## Table of mean nearest-neighbour distance, band gap and density for crystals of space group C2

Calculated values only: mean nearest-neighbour distance, band gap and density of 6 crystals of space group C2, obtained with VASP 6.6.1 at the r2SCAN level. No calculation lies behind the mean atomic mass. It is fixed by the composition in the formula.

\begin{tabular}{lrrrr}
\hline
crystal & mean nearest-neighbour distance (Å) & band gap (eV) & density (g/cm³) & mean atomic mass (u) \\
\hline
Ta4Ru3Os & 2.689 & 0.000 & 15.8 & 152 \\
Mg2CdHg3Te6 & 2.818 & 0.741 & 6.1 & 127 \\
LaLuSi2O7 & 1.747 & 5.277 & 5.4 & 44 \\
Zn4SiSn3As8 & 2.439 & 0.000 & 5.3 & 78 \\
ZrSi3Ge2N8 & 1.767 & 2.394 & 4.7 & 31 \\
KLiNb2O6 & 2.025 & 4.032 & 3.9 & 33 \\
\hline
\end{tabular}

LaLuSi2O7 and ZrSi3Ge2N8 have nearly the same mean nearest-neighbour distance (1.747 Å and 1.767 Å) but clearly different band gaps: 5.277 eV and 2.394 eV. In general, the band gap falls as the mean nearest-neighbour distance rises, with a few departures. Mg2CdHg3Te6 and Zn4SiSn3As8 go against this: Mg2CdHg3Te6 has the larger mean nearest-neighbour distance (2.818 Å against 2.439 Å), yet its band gap is larger, 0.741 eV against 0.000 eV.

These calculations say nothing about whether every crystal here can be made. Several may exist only on paper.